Lattice parameter b, minimum direct gap and lattice parameter a of crystals of space group Pm that contain sulfur

For 11 crystals of space group Pm that contain sulfur, the lattice parameter b, minimum direct gap and lattice parameter a given here were computed with PBE+D3(BJ), using GPAW. The mean atomic mass in the table is not a calculated result but follows directly from the chemical formula. Not all of the crystals listed here are necessarily accessible in practice, since calculations of this kind do not settle that question, and some exist only on paper.

\begin{tabular}{lrrrr}
\hline
crystal & b (Å) & minimum direct gap (eV) & a (Å) & mean atomic mass (u) \\
\hline
HfTiS6 & 3.48 & 0.651 & 4.98 & 52.3 \\
MoSeS & 3.21 & 1.330 & 5.56 & 69.0 \\
Sn4Se5S3 & 3.77 & 0.791 & 5.94 & 80.5 \\
Zr2Se3S3 & 3.68 & 0.500 & 5.26 & 64.4 \\
W2Mo2Se7S & 3.26 & 1.082 & 5.64 & 95.4 \\
ZrTiS6 & 3.49 & 0.637 & 5.00 & 41.4 \\
Bi2Sb2Te2Se3S & 4.14 & 0.545 & 7.17 & 118.6 \\
ZrHfSe3S & 3.70 & 0.491 & 5.99 & 89.8 \\
W3MoTe3Se4S & 3.34 & 0.811 & 5.76 & 114.9 \\
ZrHfSe2S2 & 3.67 & 0.627 & 5.94 & 82.0 \\
ZrHf3Se4S4 & 3.67 & 0.626 & 5.95 & 89.2 \\
\hline
\end{tabular}

On the whole, the lattice parameter a follows the mean atomic mass. Where the mean atomic mass is higher, the lattice parameter a is usually larger too. Among the crystals that break the pattern are W3MoTe3Se4S and ZrHf3Se4S4, where a higher mean atomic mass for W3MoTe3Se4S (114.9 u against 89.2 u) goes with a smaller lattice parameter a (5.76 Å against 5.95 Å).

A similar exception holds for W2Mo2Se7S compared with Sn4Se5S3: with 95.4 u against 80.5 u, W2Mo2Se7S has the higher mean atomic mass, but its lattice parameter a is smaller, at 5.64 Å as opposed to 5.94 Å for Sn4Se5S3. No crystal here exceeds Bi2Sb2Te2Se3S in lattice parameter a, and none falls below HfTiS6, whose value of 4.98 Å compares with 7.17 Å for Bi2Sb2Te2Se3S.